# Crystals that contain oxygen: volume per atom, effective electron mass, band gap and density

The table lists volume per atom, effective electron mass, band gap and density for 6 crystals that contain oxygen. All values were calculated with PW91+U in VASP.

<table>
<tr><th>crystal</th><th>structure</th><th>volume per atom (Å³)</th><th>electron mass (mₑ)</th><th>band gap (eV)</th><th>density (g/cm³)</th></tr>
<tr><td>BaTiO3</td><td>cubic perovskite</td><td>13.3</td><td>0.661</td><td>1.989</td><td>5.822</td></tr>
<tr><td>TiSiO4</td><td>Cmmm</td><td>9.5</td><td>0.886</td><td>1.457</td><td>4.087</td></tr>
<tr><td>SrZnSn2O6</td><td>R3</td><td>13.1</td><td>0.237</td><td>1.717</td><td>6.163</td></tr>
<tr><td>ZnCdSn2O6</td><td>R3</td><td>12.4</td><td>0.177</td><td>1.257</td><td>6.826</td></tr>
<tr><td>Ta2Hg2O7</td><td>Fd-3m</td><td>13.6</td><td>0.195</td><td>0.526</td><td>9.741</td></tr>
<tr><td>MgZnSn2O6</td><td>R3</td><td>11.6</td><td>0.242</td><td>2.164</td><td>6.076</td></tr>
</table>

A larger effective electron mass mostly goes with a lower density in this table. An example that breaks the trend is Ta2Hg2O7, whose effective electron mass of 0.195 mₑ is larger than the 0.177 mₑ of ZnCdSn2O6, but whose density of 9.741 g/cm³ is higher than the 6.826 g/cm³ of ZnCdSn2O6. Crystals that contain zinc number 3. On average their effective electron mass is 0.219 mₑ. For the remaining crystals it is 0.581 mₑ.